Calculated Fermi velocity and volume per atom of crystals of space group I4/mmm

Below are 6 crystals of space group I4/mmm. For each one, VASP calculations at the MS-PBEl level give the Fermi velocity and volume per atom shown.

```
crystal  mean Fermi velocity (×10⁵ m/s)  volume per atom (Å³)
InAg3                            13.014                  18.2
V2In                              3.595                  15.9
V2Sn                              3.257                  15.7
V2Al                              2.838                  14.2
V2Ga                              2.665                  13.8
InNi3                             1.756                  12.6
```

Of all entries, InAg3 shows the largest volume per atom (18.2 Å³) and InNi3 the smallest (12.6 Å³). Ranking by Fermi velocity reproduces the ranking by volume per atom exactly. Take the series V2Al 14.2 Å³, V2Ga 13.8 Å³, V2In 15.9 Å³: one element moves down its group, and the volume per atom shows no uniform rise or fall.